The table below gives the formation energy and volume per atom of 10 crystals that contain ruthenium, calculated with PET-OMat-S in UPET. Unlike the other columns, the mean atomic mass is taken from the formula, not calculated.

```
crystal             mean atomic mass (u)  formation energy (eV/atom)  volume per atom (Å³)
RuGe (zinc blende)                  86.8                       0.548                20.753
Ta3Ru (Cmcm)                       161.0                      -0.202                17.119
PdRuSiGe (Pmn2_1)                   77.1                      -0.458                14.908
Al5Cu2Ru3 (P2/m)                    56.5                      -0.567                13.418
CuRu (Cmmm)                         82.3                       0.393                13.280
Al5NiCuRu3 (Pm)                     56.0                      -0.638                13.202
AlCu2Ru (R-3m)                      63.8                      -0.157                12.857
Cu3Ru (Cu3Au type)                  72.9                       0.289                12.521
Sc5RuN6 (P-3m1)                     34.2                      -1.570                11.153
ZrRuN2 (C2/m)                       55.1                      -0.785                10.719
```

Of all entries, ZrRuN2 shows the smallest volume per atom, 10.719 Å³, while RuGe shows the largest, 20.753 Å³. In most cases, a crystal whose volume per atom is larger also has a higher mean atomic mass. For Al5Cu2Ru3 and Cu3Ru, the relation is reversed. The volume per atom of Al5Cu2Ru3 is larger (13.418 Å³ against 12.521 Å³), but its mean atomic mass is lower (56.5 u against 72.9 u).